# Crystals with the half-Heusler structure: Poisson's ratio and bulk modulus

The table below lists the Poisson's ratio and bulk modulus of 13 crystals with the half-Heusler structure, all calculated with PET-MAD-S 1.6 in UPET.

| crystal | Poisson's ratio | bulk modulus (GPa) |
|---|---|---|
| BaHF | 0.2498 | 42.3 |
| LiZnSb | 0.2167 | 43.5 |
| NaBeAs | 0.2950 | 62.3 |
| LiZnP | 0.1741 | 66.7 |
| YInPd | 0.3940 | 75.9 |
| ScCuSn | 0.2439 | 85.2 |
| ScAuGe | 0.3307 | 100.2 |
| TiPdSn | 0.3102 | 119.4 |
| InIrAs | 0.4420 | 127.6 |
| ZrRuTe | 0.3387 | 141.6 |
| AlCuRu | 0.4795 | 153.1 |
| HfPtSi | 0.3274 | 174.1 |
| ZrNF | 0.3729 | 215.5 |

ZrNF has the highest bulk modulus in the table, at 215.5 GPa, and BaHF has the lowest bulk modulus, at 42.3 GPa. A higher bulk modulus is usually found in the crystals with a higher Poisson's ratio, although not in every case. An example that breaks the trend is YInPd, which has a higher Poisson's ratio than HfPtSi (0.3940 and 0.3274) but a bulk modulus that is lower (75.9 GPa and 174.1 GPa). Likewise, BaHF has a higher Poisson's ratio than LiZnP (0.2498 and 0.1741), whereas its bulk modulus, 42.3 GPa, is lower than the 66.7 GPa of LiZnP. A similar Poisson's ratio does not mean a similar bulk modulus. ScAuGe and HfPtSi have 0.3307 and 0.3274 for the Poisson's ratio, but 100.2 GPa and 174.1 GPa for the bulk modulus.